Calculated minimum direct gap, density and mean nearest-neighbour distance for 17 crystals that contain phosphorus are given in the table. The calculations used LAK as implemented in VASP. For clarity, the mean atomic mass is derived from the formula and is not a calculated result.

```
crystal,minimum direct gap (eV),density (g/cm³),mean atomic mass (u),mean nearest-neighbour distance (Å)
K4CdP2 (R-3m),1.31,2.17,47,2.9219
CsZnP (P-6m2),1.17,4.31,76,2.8685
In5As4P (I-4m2),0.44,5.13,90,2.6623
InP (wurtzite),1.38,4.53,73,2.5880
GaIn3As2P2 (Pmm2),0.80,4.86,78,2.5374
In2CuPSe2 (I-4m2),0.25,5.09,80,2.5331
AlIn2AsP2 (P3m1),1.34,4.25,66,2.5023
Al2SbP (P-4m2),1.25,3.38,52,2.4989
Ca2LaPC (P4mm),0.98,3.32,52,2.4868
AlInP2 (P-4m2),2.57,3.60,51,2.4433
Al4As3P (Cm),2.45,3.31,45,2.4349
AlGa3As2P2 (Amm2),1.93,4.16,56,2.4214
CdSiP2 (I-42d),1.99,3.83,51,2.3533
Al3AsPN (Imm2),1.07,3.20,33,2.1971
GaBSbP (P3m1),1.34,4.83,58,2.1774
InBP2 (R3m),0.64,4.12,47,2.1453
Y2AsPO8 (I-4m2),5.21,4.46,34,1.7375
```

As a rule, though not without exceptions, a higher density goes together with a higher mean atomic mass in this table. An exception is Y2AsPO8: its density (4.46 g/cm³) is higher than that of Al2SbP (3.38 g/cm³), yet its mean atomic mass (34 u) is lower than that of Al2SbP (52 u).

For Al2SbP, the higher mean atomic mass is outweighed by a larger volume per atom, 25.359 Å³ as opposed to 12.764 Å³ for Y2AsPO8. As density is mean atomic mass over volume per atom, this accounts for Al2SbP being the less dense crystal. Averaged over the 7 crystals that contain indium, the density is 4.51 g/cm³. For the rest of the table the mean is 3.70 g/cm³.